### A table of band gaps for crystals that contain boron

The following table gives calculated values for the band gaps of 13 crystals that contain boron. The calculations were carried out in ABINIT with G0W0@PBE. It should be mentioned that the crystal structures were taken from an earlier relaxation with rev-vdW-DF2. Unlike the other columns, the mean atomic mass does not come from the calculations but from the formula of each crystal.

```json
[
  {"crystal": "BAs", "structure": "zinc blende", "band gap (eV)": 1.836, "mean atomic mass (u)": 42.87},
  {"crystal": "NbBO4", "structure": "Cmmm", "band gap (eV)": 1.578, "mean atomic mass (u)": 27.95},
  {"crystal": "B2AsN", "structure": "P-6m2", "band gap (eV)": 0.592, "mean atomic mass (u)": 27.64},
  {"crystal": "VBO4", "structure": "Cmmm", "band gap (eV)": 0.859, "mean atomic mass (u)": 20.96},
  {"crystal": "B2PN", "structure": "P-6m2", "band gap (eV)": 0.765, "mean atomic mass (u)": 16.65},
  {"crystal": "AlBN2", "structure": "Pm", "band gap (eV)": 2.940, "mean atomic mass (u)": 16.45},
  {"crystal": "AlBN2", "structure": "Amm2", "band gap (eV)": 3.721, "mean atomic mass (u)": 16.45},
  {"crystal": "BN", "structure": "zinc blende", "band gap (eV)": 6.031, "mean atomic mass (u)": 12.41},
  {"crystal": "BN", "structure": "rock salt", "band gap (eV)": 1.538, "mean atomic mass (u)": 12.41},
  {"crystal": "BN", "structure": "P-6m2", "band gap (eV)": 5.774, "mean atomic mass (u)": 12.41},
  {"crystal": "BN", "structure": "wurtzite", "band gap (eV)": 6.824, "mean atomic mass (u)": 12.41},
  {"crystal": "BN", "structure": "NiAs type", "band gap (eV)": 1.944, "mean atomic mass (u)": 12.41},
  {"crystal": "BN", "structure": "P6_3/mmc", "band gap (eV)": 4.870, "mean atomic mass (u)": 12.41}
]
```

Among these crystals, the band gap is largest for BN (wurtzite) and smallest for B2AsN, with values of 6.824 eV and 0.592 eV respectively. When we compare band gap and mean atomic mass, we find that they tend to move in opposite directions: a larger band gap mostly goes with a lower mean atomic mass. The trend does not hold for BAs and B2PN. Although the band gap of BAs is larger (1.836 eV compared with 0.765 eV), its mean atomic mass of 42.87 u is higher than the 16.65 u of B2PN. It is useful to divide the table into two groups. For the 10 crystals that contain nitrogen, the mean band gap is 3.500 eV. For the other crystals it is 1.424 eV.